For 10 films that contain gallium, the surface energy and mean nearest-neighbour distance were calculated with PET-MAD-S 1.6, using UPET, and the results are collected in the table.

```json
[
  {"crystal": "Al7Ga(11-20)", "crystal structure": "R-3m", "film": "5.5 Å", "surface energy (J/m²)": 0.93, "mean nearest-neighbour distance (Å)": 2.75},
  {"crystal": "Zr3Ga2(100)", "crystal structure": "P4/mbm", "film": "7.3 Å", "surface energy (J/m²)": 2.10, "mean nearest-neighbour distance (Å)": 2.74},
  {"crystal": "GaAu(001)", "crystal structure": "Pnma", "film": "12.6 Å", "surface energy (J/m²)": 0.91, "mean nearest-neighbour distance (Å)": 2.60},
  {"crystal": "Ga2Te3(010)", "crystal structure": "Cc", "film": "6.4 Å", "surface energy (J/m²)": 0.28, "mean nearest-neighbour distance (Å)": 2.57},
  {"crystal": "GaAs(110)", "crystal structure": "zinc blende", "film": "10.2 Å", "surface energy (J/m²)": 0.67, "mean nearest-neighbour distance (Å)": 2.44},
  {"crystal": "GaRu2P(100)", "crystal structure": "P2_1", "film": "9.5 Å", "surface energy (J/m²)": 2.22, "mean nearest-neighbour distance (Å)": 2.32},
  {"crystal": "GaCl2(001)", "crystal structure": "Pnna", "film": "4.7 Å", "surface energy (J/m²)": 0.06, "mean nearest-neighbour distance (Å)": 2.30},
  {"crystal": "GaAlN2(110)", "crystal structure": "P4/mmm", "film": "18.6 Å", "surface energy (J/m²)": 1.25, "mean nearest-neighbour distance (Å)": 2.05},
  {"crystal": "GaN(10-10)", "crystal structure": "wurtzite", "film": "8.4 Å", "surface energy (J/m²)": 1.83, "mean nearest-neighbour distance (Å)": 1.87},
  {"crystal": "Ga2AsN(110)", "crystal structure": "C2/m", "film": "3.4 Å", "surface energy (J/m²)": 0.64, "mean nearest-neighbour distance (Å)": 1.86}
]
```

The surface energy spans from 0.06 J/m² for GaCl2(001) to 2.22 J/m² for GaRu2P(100). The surface energy and the mean nearest-neighbour distance show no clear relation in this table.